# Results: minimum optical phonon frequency, bulk modulus and transverse speed of sound of crystals of space group Cm

The table below lists the minimum optical phonon frequency, bulk modulus and transverse speed of sound of 12 crystals of space group Cm, as calculated with PET-MAD-S 1.6 in UPET 0.3.1.

```json
[
  {"crystal": "Zn6Te5Se", "min. optical phonon at Γ (cm⁻¹)": 46.1, "bulk modulus (GPa)": 48.66, "transverse speed of sound (km/s)": 2.095},
  {"crystal": "In4SbAsP2", "min. optical phonon at Γ (cm⁻¹)": 43.0, "bulk modulus (GPa)": 55.70, "transverse speed of sound (km/s)": 2.193},
  {"crystal": "Zn4TeSe3", "min. optical phonon at Γ (cm⁻¹)": 51.4, "bulk modulus (GPa)": 56.14, "transverse speed of sound (km/s)": 2.254},
  {"crystal": "Al5Ga3Sb4As4", "min. optical phonon at Γ (cm⁻¹)": 46.3, "bulk modulus (GPa)": 58.23, "transverse speed of sound (km/s)": 2.680},
  {"crystal": "Si3Ge4Sn3", "min. optical phonon at Γ (cm⁻¹)": 57.5, "bulk modulus (GPa)": 60.77, "transverse speed of sound (km/s)": 2.694},
  {"crystal": "Al2GaSb2N", "min. optical phonon at Γ (cm⁻¹)": 71.9, "bulk modulus (GPa)": 70.11, "transverse speed of sound (km/s)": 2.718},
  {"crystal": "HfMoAs4", "min. optical phonon at Γ (cm⁻¹)": 97.2, "bulk modulus (GPa)": 106.17, "transverse speed of sound (km/s)": 2.757},
  {"crystal": "YGa2N3", "min. optical phonon at Γ (cm⁻¹)": 89.6, "bulk modulus (GPa)": 141.77, "transverse speed of sound (km/s)": 3.100},
  {"crystal": "NbW2SiGe5", "min. optical phonon at Γ (cm⁻¹)": 140.7, "bulk modulus (GPa)": 162.30, "transverse speed of sound (km/s)": 3.662},
  {"crystal": "Nb3AsP2", "min. optical phonon at Γ (cm⁻¹)": 118.4, "bulk modulus (GPa)": 164.50, "transverse speed of sound (km/s)": 3.737},
  {"crystal": "Si11Pb", "min. optical phonon at Γ (cm⁻¹)": 59.3, "bulk modulus (GPa)": 78.11, "transverse speed of sound (km/s)": 3.817},
  {"crystal": "Sc3Al2InN6", "min. optical phonon at Γ (cm⁻¹)": 136.9, "bulk modulus (GPa)": 170.02, "transverse speed of sound (km/s)": 4.314}
]
```

When the crystals are compared in pairs, the one with the higher bulk modulus usually also has the higher transverse speed of sound. Compare YGa2N3 and Si11Pb: the bulk modulus is higher for YGa2N3 (141.77 GPa against 78.11 GPa), whereas the transverse speed of sound of YGa2N3 is lower (3.100 km/s against 3.817 km/s). This does not follow the tendency. Separating the 3 crystals that contain antimony from the others gives mean transverse speeds of sound of 2.530 km/s and 3.159 km/s, respectively.